# Calculated change in volume per atom, maximum gap near the Fermi level and distance to the site's neighbours of point defects in crystals that contain zinc

The following table gives calculated values for the change in volume per atom, maximum gap near the Fermi level and distance to the site's neighbours of 8 point defects in crystals that contain zinc. All values come from PBE+D3 calculations performed in SIESTA.

| crystal | crystal structure | defect | change in volume (%) | max. gap near the Fermi level (eV) | mean distance to neighbours (Å) |
|---|---|---|---|---|---|
| ZnHgS2 | P3m1 | 4.17% Sb | 1.39 | 0.27 | 2.64 |
| HgZnTe2 | P6_3mc | 25% P | -10.03 | 0.35 | 2.44 |
| ZnTe | wurtzite | 5.56% Ga, +1% biaxial strain in the (0001) plane | 0.35 | 0.77 | 2.77 |
| LiZnP | half-Heusler | 12.5% Ga | 1.38 | 0.99 | 2.50 |
| MgZn4O5 | I-4m2 | 10% Cl | 7.34 | 1.23 | 2.42 |
| MgZn3O4 | I-42m | Al-doped, cell of 32 atoms | 0.29 | 1.38 | 1.83 |
| Mg6ZnSnO8 | C2/m | 16.7% Al | 1.29 | 1.44 | 1.94 |
| MgZnO2 | Cm | 11.1% La, −2% biaxial strain in the (10-10) plane | 3.24 | 1.61 | 2.27 |

- As a rule, those crystals whose maximum gap near the Fermi level is larger have a distance to the site's neighbours that is smaller.
- An exception is MgZnO2 with 11.1% La compared with Al-doped MgZn3O4. Its maximum gap near the Fermi level is larger: 1.61 eV versus 1.38 eV. Its distance to the site's neighbours is larger: 2.27 Å versus 1.83 Å.
- Of all the entries, ZnTe with 5.56% Ga shows the largest distance to the site's neighbours (2.77 Å) and Al-doped MgZn3O4 the smallest (1.83 Å).
- Splitting the table into the 4 crystals that contain oxygen and the remainder gives mean distances to the site's neighbours of 2.12 Å and 2.59 Å, respectively.